**Cadmium interstitials in crystals that contain oxygen: defect formation energy and gap between filled and empty levels**

The table below lists 6 cadmium interstitials in crystals that contain oxygen. For each crystal it gives the defect formation energy and gap between filled and empty levels. All values were calculated with PBEsol in Quantum ESPRESSO.

| crystal | crystal structure | defect | defect formation energy (eV) | gap between filled and empty levels (eV) |
|---|---|---|---|---|
| CdO | zinc blende | Cd interstitial, cell of 33 atoms | 3.655 | 0.00 |
| ZnCdO2 | P3m1 | Cd interstitial, cell of 37 atoms | 1.793 | 0.00 |
| MgZn2CdO4 | P3m1 | Cd interstitial, cell of 33 atoms | 2.903 | 0.25 |
| Cd2SnO4 | Imma | Cd interstitial, cell of 29 atoms | 1.661 | 0.00 |
| Mg4ZnCdO6 | Cm | Cd interstitial, cell of 37 atoms | 3.927 | 0.95 |
| ZnCdGe2O6 | R3 | Cd interstitial, cell of 41 atoms | 4.120 | 0.60 |

The defect formation energy is highest for the Cd interstitial in ZnCdGe2O6. Its value is 4.120 eV. The defect formation energy is lowest for the Cd interstitial in Cd2SnO4. Its value is 1.661 eV. A pattern appears when we sort by gap between filled and empty levels. As the gap between filled and empty levels becomes larger, the defect formation energy mostly becomes higher. Some crystals may break the pattern. Here is one exception. The gap between filled and empty levels of the Cd interstitial in MgZn2CdO4 is 0.25 eV, and that of the Cd interstitial in CdO is 0.00 eV. So the Cd interstitial in MgZn2CdO4 has the larger gap between filled and empty levels. But the defect formation energy of the Cd interstitial in MgZn2CdO4 is lower: 2.903 eV, compared with 3.655 eV for the Cd interstitial in CdO.